The table lists the electron affinity and ionisation energy of 11 films that contain strontium. All values were calculated with PBEsol in the unnamed code.

| crystal | crystal structure | film | electron affinity (eV) | ionisation energy (eV) |
|---|---|---|---|---|
| SrNiO3(10-10) | P6_3mc | 9.3 Å | 3.058 | 4.15 |
| SrCa4O5(010) | C2/m | 5.1 Å | 1.731 | 3.25 |
| Ba2SrS3(100) | – | 11 Å, Ba at the surface | 2.120 | 3.79 |
| SrCoGe2O6(001) | C2/c | 10.5 Å | 3.785 | 4.07 |
| SrW2O6(010) | C2/m | 4.4 Å | 3.878 | 6.38 |
| SrCaSbI(110) | P4/mmm | 6.6 Å | 3.132 | 3.93 |
| Sr2NF(001) | – | 13 Å, F at the surface | 1.518 | 2.56 |
| SrCl2(100) | Pnnm | 9.9 Å | 2.423 | 7.48 |
| SrTaNO2(010) | Pmc2_1 | 11.5 Å | 3.672 | 5.53 |
| SrCu2O3(100) | Cmmm | 3.9 Å | 4.478 | 4.52 |
| SrMg2As2(10-11) | P-3m1 | 13.5 Å | 2.494 | 3.87 |

As a rule, a higher ionisation energy goes with a larger electron affinity in this table. SrCl2(100) and SrCoGe2O6(001) form an exception. SrCl2(100) has the higher ionisation energy of the two, with 7.48 eV against 4.07 eV. Its electron affinity, however, is smaller, with 2.423 eV against 3.785 eV. The mean electron affinity is 3.434 eV for the 6 crystals that contain oxygen. It is 2.337 eV for all other crystals. No crystal in the table has an electron affinity above that of SrCu2O3(100), which is 4.478 eV. None has an electron affinity below that of Sr2NF(001), which is 1.518 eV.